Calculated formation energy and effective hole mass of crystals of space group P1

The table below gives the formation energy and effective hole mass of 20 crystals of space group P1, which I calculated with PBEsol in GPAW 26.7.0. The mean atomic mass is not a calculated result but follows directly from the formula.

| crystal | formation energy (eV/atom) | mean atomic mass (u) | hole mass (mₑ) |
|---|---|---|---|
| Mg4Si2GeSnO12 | -2.4182 | 26.8 | 4.0 |
| HfSiSnO6 | -2.4729 | 46.8 | 3.8 |
| Ba4SiGe3O12 | -2.4769 | 49.4 | 3.6 |
| Ba4Si3GeO12 | -2.8104 | 44.9 | 3.5 |
| LuYSiGeO7 | -2.9362 | 43.3 | 2.8 |
| Ge2Se3S | -0.2582 | 69.0 | 2.7 |
| Si2SnS3O3 | -1.3494 | 35.5 | 1.9 |
| Zr2Hf2TeSe3S4 | -1.0046 | 86.0 | 1.7 |
| BeAg2SiS4 | -0.5368 | 47.6 | 1.3 |
| Li6Sb2Se3S3 | -0.8871 | 44.2 | 1.1 |
| Mg3Zn2CdO6 | -1.9749 | 34.3 | 0.9 |
| Rb2ZnCdH4I6O2 | -1.1219 | 71.6 | 0.8 |
| Zn4Si2GeSnN8 | -0.4995 | 38.8 | 0.6 |
| Na10In2Se3S5 | -1.0115 | 42.8 | 0.6 |
| MgZnCd2TeS3 | -0.7566 | 67.3 | 0.3 |
| Zr3HfSe8 | -1.2674 | 90.3 | 0.3 |
| MgZnCd2Te3S | -0.5683 | 91.2 | 0.2 |
| Be2SiGeAs3P | -0.2173 | 46.8 | 0.2 |
| Zn4Te2SeS | -0.5324 | 78.5 | 0.2 |
| Al2GaInSb4 | -0.1099 | 90.7 | 0.1 |

Mg4Si2GeSnO12 has the largest effective hole mass in the table, at 4.0 mₑ, and Al2GaInSb4 the smallest, at 0.1 mₑ. On the whole, the effective hole mass falls as the formation energy rises, though not for every pair. Ge2Se3S goes against this. Its formation energy is higher than that of Zr3HfSe8 (-0.2582 eV/atom against -1.2674 eV/atom), yet its effective hole mass is larger (2.7 mₑ against 0.3 mₑ). Mean effective hole mass: 2.7 mₑ for the 8 crystals that contain oxygen, 0.8 mₑ for the rest.